**Table of minimum optical phonon frequency, mean nearest-neighbour distance, bulk modulus and transverse speed of sound for crystals of space group C2/m**

For 11 crystals of space group C2/m, the minimum optical phonon frequency, mean nearest-neighbour distance, bulk modulus and transverse speed of sound were calculated with MEAM using LAMMPS, and the results are collected below.

```json
[
  {"crystal": "Co3Ni2", "min. optical phonon at Γ (cm⁻¹)": 201.12, "mean nearest-neighbour distance (Å)": 2.49, "bulk modulus (GPa)": 200.6, "transverse speed of sound (km/s)": 3.128},
  {"crystal": "MnFeNi2", "min. optical phonon at Γ (cm⁻¹)": 134.65, "mean nearest-neighbour distance (Å)": 2.53, "bulk modulus (GPa)": 174.3, "transverse speed of sound (km/s)": 2.820},
  {"crystal": "Co7Cu", "min. optical phonon at Γ (cm⁻¹)": 133.09, "mean nearest-neighbour distance (Å)": 2.49, "bulk modulus (GPa)": 184.3, "transverse speed of sound (km/s)": 3.024},
  {"crystal": "Ni3Pd", "min. optical phonon at Γ (cm⁻¹)": 132.08, "mean nearest-neighbour distance (Å)": 2.52, "bulk modulus (GPa)": 187.2, "transverse speed of sound (km/s)": 2.763},
  {"crystal": "Fe3CoNi8", "min. optical phonon at Γ (cm⁻¹)": 128.54, "mean nearest-neighbour distance (Å)": 2.51, "bulk modulus (GPa)": 190.3, "transverse speed of sound (km/s)": 3.295},
  {"crystal": "MnFe3Ni8", "min. optical phonon at Γ (cm⁻¹)": 115.79, "mean nearest-neighbour distance (Å)": 2.50, "bulk modulus (GPa)": 179.0, "transverse speed of sound (km/s)": 3.091},
  {"crystal": "Ni5Pt", "min. optical phonon at Γ (cm⁻¹)": 99.59, "mean nearest-neighbour distance (Å)": 2.50, "bulk modulus (GPa)": 200.6, "transverse speed of sound (km/s)": 2.698},
  {"crystal": "Fe5Co2", "min. optical phonon at Γ (cm⁻¹)": 98.49, "mean nearest-neighbour distance (Å)": 2.45, "bulk modulus (GPa)": 192.3, "transverse speed of sound (km/s)": 3.162},
  {"crystal": "Ni4Pt3", "min. optical phonon at Γ (cm⁻¹)": 95.41, "mean nearest-neighbour distance (Å)": 2.55, "bulk modulus (GPa)": 221.1, "transverse speed of sound (km/s)": 2.134},
  {"crystal": "Cu5Pt", "min. optical phonon at Γ (cm⁻¹)": 91.32, "mean nearest-neighbour distance (Å)": 2.56, "bulk modulus (GPa)": 154.9, "transverse speed of sound (km/s)": 2.079},
  {"crystal": "MnFe2Co", "min. optical phonon at Γ (cm⁻¹)": 74.77, "mean nearest-neighbour distance (Å)": 2.44, "bulk modulus (GPa)": 180.5, "transverse speed of sound (km/s)": 2.926}
]
```

The bulk modulus ranges from 154.9 GPa for Cu5Pt up to 221.1 GPa for Ni4Pt3. Knowing the bulk modulus of a crystal in this table tells you little about its mean nearest-neighbour distance. On average, the bulk modulus comes to 193.3 GPa for the 7 crystals that contain nickel and to 178.0 GPa for the remaining ones.